### A table of electron affinity, mean nearest-neighbour distance and minimum direct gap for films that contain arsenic

Here we have 14 films that contain arsenic, and for each one the table lists the electron affinity, mean nearest-neighbour distance and minimum direct gap, all calculated with PBE in VASP.

| crystal | crystal structure | film | electron affinity (eV) | mean nearest-neighbour distance (Å) | minimum direct gap (eV) |
|---|---|---|---|---|---|
| In5As2P3(11-20) | R3m | 4.3 Å | 3.571 | 2.55 | 1.71 |
| AlGa2AsP2(11-20) | P3m1 | 4.0 Å | 3.675 | 2.33 | 1.99 |
| Al3Ga2Sb3As2(010) | Cm | 4.3 Å | 3.710 | 2.52 | 1.49 |
| Ga4SbAs2P(010) | Cm | 4.1 Å | 3.748 | 2.41 | 1.66 |
| Hg2As3I(001) | C2/c | 4.2 Å | 3.791 | 2.60 | 1.44 |
| Ga2In3Sb4As(11-20) | R3m | 4.5 Å | 3.806 | 2.66 | 1.35 |
| AlAs(11-20) | wurtzite | 12.1 Å | 3.821 | 2.45 | 1.68 |
| Al2BiAs(11-20) | R3m | 8.6 Å | 3.932 | 2.55 | 1.09 |
| Al3In2Sb4As(11-20) | R3m | 8.9 Å | 3.959 | 2.67 | 1.15 |
| Ga2In3As4P(100) | Imm2 | 8.4 Å | 4.038 | 2.54 | 0.87 |
| CdSiAs2(110) | I-42d | 4.2 Å | 4.335 | 2.39 | 1.04 |
| Mg2Sn2BiAs3(11-20) | – | 9 Å, Bi at the surface | 4.340 | 2.63 | 0.34 |
| In2AsN(10-10) | – | 8 Å, N at the surface | 4.582 | 2.37 | 0.48 |
| Ga2In2AsP3(11-20) | R3m | 6.1 Å | 4.649 | 2.44 | 0.72 |

Of all the crystals here, Al3In2Sb4As(11-20) gives the largest mean nearest-neighbour distance, 2.67 Å, and AlGa2AsP2(11-20) the smallest mean nearest-neighbour distance, 2.33 Å. Knowing the mean nearest-neighbour distance of one of these crystals wouldn't let us guess its minimum direct gap with any confidence. In mean nearest-neighbour distance, In5As2P3(11-20) and Ga2In3As4P(100) are almost level, 2.55 Å against 2.54 Å. In minimum direct gap they are clearly apart, 1.71 eV against 0.87 eV.